What follows is a table of 6 crystals that contain chlorine. The maximum atomic spin moment and band gap in it were calculated at the rVV10 level with VASP.

| crystal | structure | max. spin moment of an atom (μB) | band gap (eV) |
|---|---|---|---|
| MnCl3 | P3_212 | 3.650 | 0.2 |
| FeBrCl | P3m1 | 3.489 | 0.0 |
| FeClO | Pmmn | 3.383 | 0.0 |
| CrCl3 | P3_212 | 2.844 | 1.7 |
| Li2ReCl6 | R-3 | 2.313 | 0.9 |
| WMoBi2Cl2 | P-6m2 | 0.770 | 0.0 |

Band gap and maximum atomic spin moment don't seem to be connected in any obvious way here.